Below are 13 crystals that contain indium. For each, the bulk modulus and estimated Vickers hardness are given. The values come from PET-OMAD-S calculations in UPET.

```json
[
  {"crystal": "AlGaIn4Sb6 (P3m1)", "bulk modulus (GPa)": 43.69, "estimated Vickers hardness (GPa)": 3.2},
  {"crystal": "Ga3InSb3As (P3m1)", "bulk modulus (GPa)": 47.82, "estimated Vickers hardness (GPa)": 3.5},
  {"crystal": "Al2GaIn2Sb4As (C2)", "bulk modulus (GPa)": 48.75, "estimated Vickers hardness (GPa)": 3.7},
  {"crystal": "In6Sb2AsP3 (P3m1)", "bulk modulus (GPa)": 52.39, "estimated Vickers hardness (GPa)": 3.4},
  {"crystal": "Al2In2SbAs3 (Fmm2)", "bulk modulus (GPa)": 56.17, "estimated Vickers hardness (GPa)": 4.2},
  {"crystal": "AlGa2In2As5 (R3m)", "bulk modulus (GPa)": 59.00, "estimated Vickers hardness (GPa)": 4.5},
  {"crystal": "Al8In2Sb5P5 (Cm)", "bulk modulus (GPa)": 60.75, "estimated Vickers hardness (GPa)": 4.4},
  {"crystal": "AlGaIn2As3P (Cm)", "bulk modulus (GPa)": 61.63, "estimated Vickers hardness (GPa)": 4.6},
  {"crystal": "In8AsP7 (Fmm2)", "bulk modulus (GPa)": 63.42, "estimated Vickers hardness (GPa)": 4.7},
  {"crystal": "Al2In2SbP3 (Amm2)", "bulk modulus (GPa)": 64.19, "estimated Vickers hardness (GPa)": 4.5},
  {"crystal": "Al3InP4 (I-42m)", "bulk modulus (GPa)": 78.20, "estimated Vickers hardness (GPa)": 5.7},
  {"crystal": "In2PN (P-4m2)", "bulk modulus (GPa)": 91.04, "estimated Vickers hardness (GPa)": 5.9},
  {"crystal": "AlGaIn2N4 (Pm)", "bulk modulus (GPa)": 157.92, "estimated Vickers hardness (GPa)": 11.3}
]
```

The highest bulk modulus belongs to AlGaIn2N4, at 157.92 GPa. The lowest bulk modulus belongs to AlGaIn4Sb6, at 43.69 GPa. As a rule, the estimated Vickers hardness is higher where the bulk modulus is higher. The rule is not strict. Not every pair fits. For Al2In2SbP3 the bulk modulus is 64.19 GPa and the estimated Vickers hardness is 4.5 GPa. For AlGaIn2As3P they are 61.63 GPa and 4.6 GPa. The estimated Vickers hardness of Al2In2SbP3 is lower, although its bulk modulus is higher. Of the crystals listed, 7 contain antimony. Mean bulk modulus: 53.39 GPa. Mean for the remainder: 85.20 GPa.